We calculated the band gaps of 10 crystals that contain aluminium with G0W0@PBE, using VASP 6.6.1. The values are collected below. Structure relaxation was done earlier, with PBEsol. The mean atomic mass is not a calculated result. It follows from the formula.

```
crystal             band gap (eV)  mean atomic mass (u)
ScAlO3 (R3c)                7.377                  24.0
AlTlF4 (P4/mmm)             6.869                  51.2
AlGaO3 (P2_1)               5.985                  28.9
AlGa5N6 (Cm)                3.491                  38.3
Li2AlRhO4 (P-3m1)           2.304                  26.0
Li4AlGa3C4 (P-43m)          1.579                  26.0
AlIn4SbP4 (I-4)             1.380                  73.2
AlGaIn2Te6 (P1)             1.300                 109.2
Al4Sb2AsP (Pmm2)            1.269                  57.2
Al3GaSb4 (P-43m)            1.044                  79.7
```

Crystals with a higher mean atomic mass mostly have a smaller band gap. AlTlF4 and Li4AlGa3C4 break the pattern. AlTlF4 has the higher mean atomic mass, 51.2 u to 26.0 u, but its band gap is larger, 6.869 eV to 1.579 eV. ScAlO3 has the largest band gap, at 7.377 eV. Al3GaSb4 has the smallest, at 1.044 eV. Averaged over the 3 crystals that contain antimony, the band gap is 1.231 eV. For the rest it is 4.129 eV.